Elastic constant C12 and density across crystals of space group R-3m

Below you'll find elastic constant C12 and density for 12 crystals of space group R-3m. These are calculated values. I used SIESTA 5.4.2 with PBEsol+D3. The mean atomic mass only depends on the formula. It isn't one of the calculated values.

```
crystal   C12 (GPa)  mean atomic mass (u)  density (g/cm³)
Ca2AsCl          25                 47.63             3.16
Ca2AsBr          23                 58.75             3.68
LiInS2           35                 46.47             4.26
SrMgSe2          35                 67.47             4.58
AlCuSe2          30                 62.12             4.82
NaAgBr2          26                 72.67             5.07
NaAgF2           41                 42.21             5.29
MgGeN2          104                 31.24             5.46
P2Te2Se          29                 79.22             5.59
LiInO2           86                 38.44             5.91
As2Te2Se         26                 96.80             6.25
AlAgO2           80                 41.71             6.37
```

If you sort by elastic constant C12, the mean atomic mass mostly drops as you go. A higher elastic constant C12 tends to mean a lower mean atomic mass. The trend breaks for P2Te2Se and Ca2AsBr. Their elastic constants C12 are 29 GPa and 23 GPa, their mean atomic masses 79.22 u and 58.75 u. So P2Te2Se has the higher elastic constant C12 but a higher mean atomic mass.